# Maximum shift of a host atom and density of states near the Fermi level computed for point defects in crystals that contain platinum

For 9 point defects in crystals that contain platinum, the maximum shift of a host atom and density of states near the Fermi level were calculated with PBEsol in VASP and collected in the table below.

```
crystal	crystal structure	defect	max. shift of a host atom (Å)	DOS within 0.4 eV of the Fermi level (states/eV per atom)
Al3Pt2	P-3m1	Pt vacancy, cell of 29 atoms	0.09	0.23
Pt4Si3Ge	Pmn2_1	Ge vacancy, cell of 31 atoms	0.17	0.24
PdPt3Si4	Pm	H interstitial, cell of 33 atoms	0.17	0.26
Pt2Si	Fmmm	Si vacancy, +1.2% biaxial strain in the (110) plane, cell of 23 atoms	0.04	0.32
TiPt7Si8	Pm	Ti-on-Pt antisite (site 3 of 7), cell of 32 atoms	0.13	0.37
Cu2Pt	I4/mmm	Pt-on-Cu antisite, cell of 27 atoms	0.27	0.51
PtRuO4	Cmmm	O vacancy (next to 1 Pt and 2 Ru), cell of 23 atoms	0.26	0.52
LaPt5	P6/mmm	B interstitial, cell of 37 atoms	0.92	0.66
PtRu2	R32	Ru-on-Pt antisite, cell of 24 atoms	0.03	1.06
```

Of the crystals listed, the Ru-on-Pt antisite in PtRu2 had the highest density of states near the Fermi level, 1.06 states/eV per atom, and the Pt vacancy in Al3Pt2 had the lowest density of states near the Fermi level, 0.23 states/eV per atom. Between the density of states near the Fermi level and the maximum shift of a host atom, the table revealed no consistent tendency. A mean density of states near the Fermi level of 0.30 states/eV per atom was found for the 4 crystals that contain silicon, compared with 0.60 states/eV per atom for the remainder.